The workflow computed band gaps for 9 crystals that contain mercury. It used PBE+D3(BJ) as the method and Quantum ESPRESSO as the program. The results are collected in the following table. The crystal structures were relaxed beforehand with r2SCAN. The mean atomic mass is not a calculated result. It follows directly from the chemical formula.

| crystal | structure | mean atomic mass (u) | band gap (eV) |
|---|---|---|---|
| Zn3Cd2HgS6 | P1 | 67.83 | 1.21 |
| Zn2CdHgS4 | Cm | 71.50 | 0.84 |
| Zn3CdHg2S6 | P1 | 75.17 | 0.93 |
| ZnCd2HgS4 | P3m1 | 77.38 | 0.64 |
| ZnHgS2 | Cm | 82.52 | 0.64 |
| CdHgS2 | Pmn2_1 | 94.28 | 0.24 |
| MgHg3S4 | Pm | 94.29 | 0.25 |
| MgHg3Se4 | Pm | 117.74 | 0.00 |
| ZnHg5Te6 | P31m | 152.83 | 0.00 |

Consider the 5 crystals that contain cadmium. Their band gap averages 0.77 eV. The remaining crystals average 0.22 eV. Sorting by band gap gives a rough picture of the mean atomic mass. Crystals with a larger band gap mostly have a lower mean atomic mass. The tendency does not hold for every pair. For Zn3CdHg2S6, the band gap is larger than for Zn2CdHgS4 (0.93 eV and 0.84 eV), but the mean atomic mass is higher (75.17 u and 71.50 u).